The table below lists the density of states near the Fermi level, mean nearest-neighbour distance and band gap of 18 crystals of space group R3m, calculated with r2SCAN in VASP 6.6.1. Unlike the other columns, the mean atomic mass requires no calculation, as it is fixed by the formula.

| crystal | DOS within 0.2 eV of the Fermi level (states/eV per atom) | mean nearest-neighbour distance (Å) | band gap (eV) | mean atomic mass (u) |
|---|---|---|---|---|
| Hf4TiC2N3 | 0.24 | 2.238 | 0.00 | 83 |
| In5Sb3As2 | 0.03 | 2.732 | 0.00 | 109 |
| In4SbP2N | 0.09 | 2.443 | 0.00 | 82 |
| Ti3VWC5 | 0.31 | 2.140 | 0.00 | 44 |
| Ta5AlSiC3 | 0.34 | 2.305 | 0.00 | 100 |
| Ti3VC2N2 | 0.40 | 2.103 | 0.00 | 31 |
| Si9C | 0.03 | 2.216 | 0.00 | 26 |
| HgSiSnO | 0.12 | 2.228 | 0.00 | 91 |
| CdSiTeC | 0.12 | 2.113 | 0.00 | 70 |
| Al2Au2C3 | 0.39 | 2.005 | 0.00 | 69 |
| Hf2PC | 0.46 | 2.249 | 0.00 | 100 |
| SbAs | 0.07 | 2.729 | 0.00 | 98 |
| SrZrNi2Sb2 | 0.18 | 2.615 | 0.00 | 90 |
| Ti2Mo2C3 | 0.52 | 2.127 | 0.00 | 46 |
| HfSi4Ge4C | 0.43 | 2.261 | 0.00 | 59 |
| Ge5Sn2Pb | 0.14 | 2.590 | 0.00 | 101 |
| Sr2CdPt | 0.57 | 3.014 | 0.00 | 121 |
| HfTa2WC4 | 0.29 | 2.225 | 0.00 | 97 |

On the whole, the mean atomic mass tends to rise with the mean nearest-neighbour distance. For Si9C and Al2Au2C3 the pattern is reversed: Si9C has the larger mean nearest-neighbour distance (2.216 Å vs 2.005 Å) but the lower mean atomic mass (26 u vs 69 u). SrZrNi2Sb2 and Hf2PC provide a further counter-example. The mean nearest-neighbour distance is larger for SrZrNi2Sb2 than for Hf2PC, at 2.615 Å and 2.249 Å respectively, whereas the mean atomic mass of SrZrNi2Sb2 (90 u) is lower than that of Hf2PC (100 u). Although the mean nearest-neighbour distance of Si9C (2.216 Å) is close to that of Hf2PC (2.249 Å), their mean atomic mass differs markedly: 26 u against 100 u. At 3.014 Å, the mean nearest-neighbour distance of Sr2CdPt is the largest in the set. At the other end, Al2Au2C3 has a mean nearest-neighbour distance of 2.005 Å.